**Calculated shear modulus and Debye temperature for crystals that contain hafnium**

The table below gives the shear modulus and Debye temperature of 10 crystals that contain hafnium, calculated with PET-OMAD-S in UPET.

```
crystal            shear modulus (GPa)  elastic Debye temperature (K)
ZrHfIn2 (Pmc2_1)                  46.9                          265.0
Zr3HfGa2 (Fmm2)                   51.9                          306.7
SrHf5 (P2/m)                      22.8                          164.5
ZrHf2AlN (Cmc2_1)                 80.6                          371.8
HfSF2 (P4/mmm)                    46.4                          368.5
HfSi7C8 (Pm)                     118.8                          768.6
Hf3CN2 (C2/m)                    166.6                          507.9
ZrHfV2Re2 (Pmma)                  45.1                          251.0
HfTiN2 (C2/m)                    150.3                          583.6
ZrHf (R-3m)                       19.7                          167.2
```

The Debye temperature is highest for HfSi7C8 and lowest for SrHf5, with values of 768.6 K and 164.5 K. On the whole, the Debye temperature and the shear modulus rise together: a higher Debye temperature mostly goes with a higher shear modulus. Compare HfSi7C8 with Hf3CN2: the Debye temperature is 768.6 K for HfSi7C8 and 507.9 K for Hf3CN2, so HfSi7C8 has the higher Debye temperature. Its shear modulus, however, is lower, 118.8 GPa against 166.6 GPa. Of the crystals listed, 5 contain zirconium. Their mean Debye temperature is 272.3 K, compared with 478.6 K for the others.